# Calculated density and lattice parameter a of crystals of space group P-62m that contain carbon

We report the density and lattice parameter a of 14 crystals of space group P-62m that contain carbon, calculated at the PET-MAD-S 1.6 level with UPET 0.3.1.

| crystal | density (g/cm³) | a (Å) |
|---|---|---|
| Y3CF5 | 4.801 | 6.54 |
| Ge5C | 5.579 | 6.52 |
| Cr3C2N | 6.610 | 4.66 |
| Ga2InAg3C3 | 7.027 | 6.19 |
| TiRuC | 8.075 | 6.04 |
| Ga2InTl3C3 | 8.468 | 6.08 |
| ZrRuC | 8.948 | 6.31 |
| Ga2InHg3C3 | 9.254 | 6.11 |
| Ta3V7C6 | 9.676 | 6.47 |
| NbRuC | 9.678 | 6.01 |
| Hf5SnC6 | 10.011 | 6.66 |
| Ga2InAu3C3 | 10.129 | 6.27 |
| HfRuC | 13.012 | 6.28 |
| TaC | 13.155 | 5.34 |

Of the crystals considered, Hf5SnC6 has the largest lattice parameter a, at 6.66 Å, whereas Cr3C2N has the smallest, at 4.66 Å. Comparison of the density with the lattice parameter a reveals no consistent trend across these crystals. For TiRuC 6.04 Å, ZrRuC 6.31 Å, HfRuC 6.28 Å, where one element moves down its group while the rest of the composition is unchanged, the lattice parameter a rises at some steps and falls at others.